Calculations with PBEsol in Quantum ESPRESSO were carried out for 14 crystals that contain palladium, and the resulting transverse speed of sound, Fermi velocity and maximum zone-centre phonon frequency without LO shift are collected below.

```
crystal      structure  transverse speed of sound (km/s)  mean Fermi velocity (×10⁵ m/s)  max. phonon at Γ, no LO shift (cm⁻¹)
In2Pd     antifluorite                              1.78                          11.763                                 154.9
Ga2Pd     antifluorite                              1.54                          11.006                                 182.6
LiMgPdSn         F-43m                              2.55                           9.814                                 351.1
PdPtGe           I-4m2                              1.88                           9.760                                 232.8
PdGe2         fluorite                              1.03                           8.792                                 174.7
Li2AlPd          F-43m                              2.75                           8.567                                 439.4
TlPd3           I4/mmm                              1.87                           6.524                                 196.0
ScAlPd2        Heusler                              2.39                           6.352                                 271.8
HfPdSn    half-Heusler                              2.44                           5.678                                 192.0
YPd2Pb         Heusler                              1.55                           5.592                                 156.2
PdRuGe    half-Heusler                              2.34                           4.698                                 256.9
FePd3           P4/mmm                              2.65                           4.610                                 265.2
YPd3        Cu3Au type                              2.47                           4.071                                 192.1
PdPt3       Cu3Au type                              1.94                           3.249                                 213.2
```

A higher maximum zone-centre phonon frequency without LO shift mostly goes with a higher transverse speed of sound. An exception is seen for PdPtGe and HfPdSn: PdPtGe has the higher maximum zone-centre phonon frequency without LO shift of the two (232.8 cm⁻¹ against 192.0 cm⁻¹), yet its transverse speed of sound is lower (1.88 km/s against 2.44 km/s). At the ends of the range of the transverse speed of sound stand Li2AlPd (2.75 km/s) and PdGe2 (1.03 km/s).